The table lists 14 crystals of three elements with their density, mean nearest-neighbour distance and density of states near the Fermi level, calculated with r2SCAN in VASP. The mean atomic mass was obtained from the chemical formula rather than from the calculations.

```
crystal	structure	density (g/cm³)	mean nearest-neighbour distance (Å)	DOS within 0.2 eV of the Fermi level (states/eV per atom)	mean atomic mass (u)
LaCo2C2	I4/mmm	7.7	2.14	0.46	56
SrRuO3	cubic perovskite	6.4	2.14	0.24	47
HfTa2C3	Immm	13.9	2.25	0.26	96
BaInH3	cubic perovskite	5.3	2.33	0.35	51
Cu2SiP2	Pmmm	4.8	2.35	0.37	43
TaSbS5	I4mm	3.2	2.36	0.44	66
ZrTaB2	P4/mmm	9.2	2.36	0.30	73
Nb2SiN	P4/mmm	6.8	2.39	0.58	57
GaSbAs2	P-4m2	5.1	2.56	0.43	85
ZrGe5Sn4	R3m	5.3	2.60	0.20	93
CuRh2Sn	Heusler	11.0	2.67	0.38	97
LaCu3Pt2	P6/mmm	11.8	2.68	0.27	120
TiTaW2	Cmm2	14.9	2.74	1.12	149
NbW2Mo3	C2/m	12.9	2.74	0.43	125
```

Crystals with a higher mean atomic mass mostly have a larger mean nearest-neighbour distance as well. HfTa2C3 and Nb2SiN go against this tendency: HfTa2C3 has the higher mean atomic mass (96 u against 57 u), yet its mean nearest-neighbour distance, 2.25 Å, is smaller than that of Nb2SiN, 2.39 Å.